We calculated the Poisson's ratio, elastic constant C11 and mean nearest-neighbour distance of 18 crystals that contain cobalt with PET-OMat-S, running UPET, and the values are set out in the table below.

| crystal | structure | Poisson's ratio | C11 (GPa) | mean nearest-neighbour distance (Å) |
|---|---|---|---|---|
| La2FeCoO6 | Fm-3m | 0.268 | 322 | 2.0753 |
| V2CoNiSi2 | R3m | 0.279 | 308 | 2.3342 |
| Co3RuSi8 | Pm-3m | 0.332 | 233 | 2.3513 |
| MnCoNi2 | F-43m | 0.369 | 170 | 2.4567 |
| Co3Ni2 | P-3m1 | 0.270 | 301 | 2.4665 |
| Ti5Co11 | P4mm | 0.322 | 212 | 2.4764 |
| CrGaCo2 | Heusler | 0.322 | 256 | 2.4774 |
| FeCo2Ni | I-4m2 | 0.306 | 229 | 2.4952 |
| Al3CoNiRh | P4mm | 0.294 | 235 | 2.5083 |
| CoCu8 | I4/mmm | 0.339 | 235 | 2.5357 |
| Zr3Co3SiGe2 | P-62m | 0.291 | 227 | 2.5414 |
| TiCoNiMo | F-43m | 0.347 | 245 | 2.5632 |
| AlCo2Ag | Heusler | 0.378 | 165 | 2.5661 |
| CoCuRhMo | I-4m2 | 0.345 | 286 | 2.6024 |
| CoIr2Ru3 | P-3m1 | 0.236 | 561 | 2.6388 |
| CoAgSn2 | P-3m1 | 0.346 | 112 | 2.6471 |
| Hf4Co3Ni | Im-3m | 0.359 | 200 | 2.7344 |
| CoAg3 | Cu3Au type | 0.376 | 113 | 2.8520 |

The highest elastic constant C11 in the table was that of CoIr2Ru3, 561 GPa, and the lowest was that of CoAgSn2, 112 GPa. In most cases, a crystal with a higher elastic constant C11 than another had a lower Poisson's ratio. One exception was CoCuRhMo: its elastic constant C11 was higher than that of Zr3Co3SiGe2 (286 GPa against 227 GPa), yet its Poisson's ratio, 0.345, was higher than the 0.291 of Zr3Co3SiGe2. TiCoNiMo and Ti5Co11 also ran against the tendency. TiCoNiMo had the higher elastic constant C11, 245 GPa against 212 GPa, but its Poisson's ratio was higher, 0.347 compared with 0.322.